Computed maximum atomic spin moment and ionisation energy of selected single layers

The table below gives the maximum atomic spin moment and ionisation energy of 9 single layers. All values were calculated with PBEsol in GPAW. Structural relaxation was done beforehand, with PBE.

```
crystal	max. spin moment of an atom (μB)	ionisation energy (eV)
MnBi2Te4	4.1	4.828
MnFeP2Se6	4.0	4.929
MnBiSbSe4	4.1	5.051
MnPS3	4.2	5.207
MnFeP2S6	4.0	5.231
VBiBr6	1.9	5.516
MnCu2Br6	3.3	5.764
CdCoBr4	2.4	6.085
ScFeCl6	3.8	7.428
```

There is a tendency for the ionisation energy to be lower when the maximum atomic spin moment is larger. Compare ScFeCl6 with VBiBr6. The maximum atomic spin moment of ScFeCl6 is larger (3.8 μB against 1.9 μB), while its ionisation energy is higher (7.428 eV against 5.516 eV), contrary to the tendency. Averaged over the 6 crystals that contain manganese, the ionisation energy is 5.168 eV. The remaining crystals give a mean of 6.343 eV.